Crystals that contain oxygen: calculated band gap and effective electron mass

For 7 crystals that contain oxygen, the band gap and effective electron mass were obtained from revPBE+D3(BJ) calculations in SIESTA 5.4.2 and are collected in the following table. Prior to these calculations, all structures were relaxed at the PBEsol level.

| crystal | structure | band gap (eV) | electron mass (mₑ) |
|---|---|---|---|
| SiO2 | P6_3/mmc | 6.3 | 3.8 |
| SiGeO4 | P2_1 | 4.3 | 0.6 |
| Si3CO8 | Cmmm | 2.1 | 0.5 |
| MgGeO3 | C2/m | 2.9 | 0.4 |
| Mg4ZnO5 | I4/mmm | 3.0 | 0.3 |
| Ge3CO8 | Cmmm | 0.7 | 0.2 |
| MgZn4Cd3O8 | P3m1 | 0.6 | 0.1 |

Of all entries, SiO2 shows the largest band gap (6.3 eV) and MgZn4Cd3O8 the smallest (0.6 eV). Crystals with a larger band gap tend to have a larger effective electron mass as well. An exception is found for Mg4ZnO5 and Si3CO8. The band gap of Mg4ZnO5 is larger (3.0 eV against 2.1 eV), yet its effective electron mass is smaller (0.3 mₑ against 0.5 mₑ). Averaged over the 3 crystals that contain silicon, the band gap is 4.2 eV. For the rest of the table, the average is 1.8 eV. As is common for revPBE+D3(BJ), the calculated band gaps tend to be smaller than the measured ones.